### Results for crystals of three elements: volume per atom and density of states near the Fermi level

The volume per atom and density of states near the Fermi level of 14 crystals of three elements were computed at the PBEsol level with GPAW 26.7.0. The table below collects the results. The column for mean atomic mass was derived from the chemical formula, not calculated.

```
crystal   structure  mean atomic mass (u)  volume per atom (Å³)  DOS within 0.2 eV of the Fermi level (states/eV per atom)
B3AsN2         P3m1                 22.56                  8.15                                                      0.104
LaHfN2       P4/mmm                 86.35                 14.63                                                      0.259
TiFe2Sn     Heusler                 69.57                 13.28                                                      0.267
Si3Ge3C2       P3m1                 40.77                 15.16                                                      0.284
Si2Pb3C3         Pm                 89.23                 20.94                                                      0.294
AuPdSn2       P-3m1                135.20                 20.92                                                      0.337
Ta2CN      I4_1/amd                 96.98                 10.76                                                      0.411
NbIr6W        P-6m2                178.76                 14.43                                                      0.445
TaAl2Pt      Pmc2_1                107.50                 15.64                                                      0.503
SrCo2P2      I4/mmm                 53.49                 15.99                                                      0.725
VMnP2        Pmn2_1                 41.96                 12.12                                                      0.737
Ti4PC         I-4m2                 39.08                 15.32                                                      0.802
Cr2AsP       Pmn2_1                 52.47                 12.72                                                      0.911
CoNi2Mo       F-43m                 68.07                 11.52                                                      1.140
```

In these results, density of states near the Fermi level and mean atomic mass did not appear to be related in any clear way. The highest density of states near the Fermi level was found for CoNi2Mo, at 1.140 states/eV per atom. The lowest density of states near the Fermi level belonged to B3AsN2, at 0.104 states/eV per atom. Of the entries, 4 contain phosphorus. Their mean density of states near the Fermi level was 0.794 states/eV per atom, compared with 0.404 states/eV per atom for the others.